Young's modulus, elastic constant C11 and maximum zone-centre phonon frequency without LO shift for crystals of space group P3m1

The following values are calculated, not measured: Young's modulus, elastic constant C11 and maximum zone-centre phonon frequency without LO shift for 9 crystals of space group P3m1, obtained with SevenNet-l3i5 in SevenNet.

```json
[
  {"crystal": "In3SbAsP", "Young's modulus (GPa)": 51.5, "C11 (GPa)": 69.61, "max. phonon at Γ, no LO shift (cm⁻¹)": 298.7},
  {"crystal": "ZnCuS2", "Young's modulus (GPa)": 52.8, "C11 (GPa)": 101.66, "max. phonon at Γ, no LO shift (cm⁻¹)": 299.3},
  {"crystal": "Al5NiPt4", "Young's modulus (GPa)": 55.2, "C11 (GPa)": 132.71, "max. phonon at Γ, no LO shift (cm⁻¹)": 326.2},
  {"crystal": "CaZnCd2O4", "Young's modulus (GPa)": 57.3, "C11 (GPa)": 122.38, "max. phonon at Γ, no LO shift (cm⁻¹)": 501.3},
  {"crystal": "Ta2GeC", "Young's modulus (GPa)": 69.5, "C11 (GPa)": 162.73, "max. phonon at Γ, no LO shift (cm⁻¹)": 704.0},
  {"crystal": "In2CO", "Young's modulus (GPa)": 98.4, "C11 (GPa)": 172.73, "max. phonon at Γ, no LO shift (cm⁻¹)": 593.4},
  {"crystal": "HfTiVN3", "Young's modulus (GPa)": 234.5, "C11 (GPa)": 363.54, "max. phonon at Γ, no LO shift (cm⁻¹)": 556.7},
  {"crystal": "Ti3Nb3Si2C4", "Young's modulus (GPa)": 251.0, "C11 (GPa)": 326.45, "max. phonon at Γ, no LO shift (cm⁻¹)": 627.9},
  {"crystal": "Ta2NbCN2", "Young's modulus (GPa)": 411.0, "C11 (GPa)": 526.78, "max. phonon at Γ, no LO shift (cm⁻¹)": 655.8}
]
```

At the upper end of the maximum zone-centre phonon frequency without LO shift values is Ta2GeC with 704.0 cm⁻¹. At the lower end is In3SbAsP with 298.7 cm⁻¹. On the whole, the Young's modulus follows the maximum zone-centre phonon frequency without LO shift: where the maximum zone-centre phonon frequency without LO shift is higher, the Young's modulus is usually higher too. Compare Ta2GeC with HfTiVN3. The maximum zone-centre phonon frequency without LO shift is 704.0 cm⁻¹ for Ta2GeC and 556.7 cm⁻¹ for HfTiVN3, so it is higher for Ta2GeC, yet the Young's modulus of Ta2GeC, 69.5 GPa, is lower than the 234.5 GPa of HfTiVN3.